## Point defects in crystals that contain osmium: density of states near the Fermi level, change in volume per atom and distance to the site's neighbours

Below are 6 point defects in crystals that contain osmium with their density of states near the Fermi level, change in volume per atom and distance to the site's neighbours. The values come from calculations with PBEsol, run in Quantum ESPRESSO.

\begin{tabular}{lrrrrr}
\hline
crystal & crystal structure & defect & DOS within 0.4 eV of the Fermi level (states/eV per atom) & change in volume (\%) & mean distance to neighbours (Å) \\
\hline
YOs2 & P6\_3/mmc & 25\% Sc & 0.9 & -1.77 & 3.107 \\
OsMo3 & Pm-3n & Co-doped, cell of 32 atoms & 1.0 & -0.81 & 2.722 \\
K2OsBr6 & Fm-3m & Cl-doped, cell of 36 atoms & 0.4 & -0.56 & 2.328 \\
Os & hcp & Ru-doped, cell of 36 atoms & 0.6 & -0.12 & 2.696 \\
TiOs & CsCl type & Au-doped, cell of 32 atoms & 0.3 & 0.82 & 2.704 \\
Ba2LiOsO6 & Fm-3m & 4.17\% S & 0.5 & 3.28 & 2.255 \\
\hline
\end{tabular}

The distance to the site's neighbours and the change in volume per atom tend to move in opposite directions. A larger distance to the site's neighbours mostly goes with a smaller change in volume per atom. Au-doped TiOs is an exception. Its distance to the site's neighbours is larger than that of Cl-doped K2OsBr6 (2.704 Å against 2.328 Å). But its change in volume per atom is larger: 0.82 % against -0.56 %. The largest value of the change in volume per atom is 3.28 %, for Ba2LiOsO6 with 4.17% S. The smallest is -1.77 %, for YOs2 with 25% Sc.